Each of the 9 crystals that contain copper in the table was calculated with PBEsol in the unnamed plane-wave code, and the table gives the resulting density and longitudinal speed of sound.

```
crystal        structure  density (g/cm³)  longitudinal speed of sound (km/s)
V7Cu               Im-3m            6.871                                6.27
AlInCu2O4          P-3m1            5.890                                6.08
Ti2GaCu           P4/mmm            6.591                                5.73
Sr3Cu2PbO6           P-1            6.688                                5.13
AlInCu2SeS3           P1            4.582                                5.07
YCu            CsCl type            6.303                                4.53
InCuSeS             Pmm2            5.373                                4.36
Ga2CuAgTeSe3          P1            5.810                                3.99
Cd3Cu         Cu3Au type            9.351                                3.38
```

- In density, the table spans from AlInCu2SeS3, at 4.582 g/cm³, up to Cd3Cu, at 9.351 g/cm³.
- Knowing the density of a crystal in this set says little about its longitudinal speed of sound.
- Among the 3 crystals that contain selenium, the density averages 5.255 g/cm³. For the remaining crystals, the average is 6.949 g/cm³.

The calculations describe the crystals as given, but they cannot show whether each one can be made, and some have so far existed only on paper.